## Overview of outward shift of the neighbours, defect formation energy and maximum shift of a host atom in point defects in crystals that contain nitrogen

For 8 point defects in crystals that contain nitrogen, the outward shift of the neighbours, defect formation energy and maximum shift of a host atom were calculated with SevenNet-0 in SevenNet. The results are given below.

```
crystal     crystal structure                                               defect  mean outward shift of neighbours (Å)  defect formation energy (eV)  max. shift of a host atom (Å)
LiSiNO                 Pca2_1                          N vacancy, cell of 31 atoms                                 -0.18                           5.1                          0.234
SiGeN2O                  P2_1  N vacancy (next to 1 Ge and 2 Si), cell of 29 atoms                                 -0.14                           4.0                          0.257
AlGaIn4N6                P3m1            N vacancy (site 6 of 6), cell of 35 atoms                                 -0.13                           1.0                          0.152
Zr3HfTi2N6              P-3m1           Zr vacancy (site 1 of 2), cell of 47 atoms                                  0.05                           2.8                          0.087
Ta3Nb4VN8                  Cm           Nb vacancy (site 3 of 4), cell of 31 atoms                                  0.06                           1.8                          0.136
YScN2                    C2/m   N vacancy (next to 2 Sc and 4 Y), cell of 23 atoms                                  0.09                           3.8                          0.179
Zr3Hf2N5                 C2/m           Zr vacancy (site 1 of 2), cell of 29 atoms                                  0.09                           2.5                          0.106
ScAlN2                 Pna2_1            N vacancy (site 1 of 2), cell of 31 atoms                                  0.11                           4.5                          0.209
```

In general, a higher defect formation energy goes with a larger maximum shift of a host atom in this table. The Zr vacancy in Zr3HfTi2N6 is an exception to this: its defect formation energy is higher than that of the N vacancy in AlGaIn4N6 (2.8 eV against 1.0 eV), yet its maximum shift of a host atom is smaller (0.087 Å against 0.152 Å). The N vacancy in SiGeN2O shows the largest maximum shift of a host atom in the table (0.257 Å). The smallest maximum shift of a host atom belongs to the Zr vacancy in Zr3HfTi2N6 (0.087 Å). All defects are neutral. Their energies refer to atoms exchanged with the pure elements.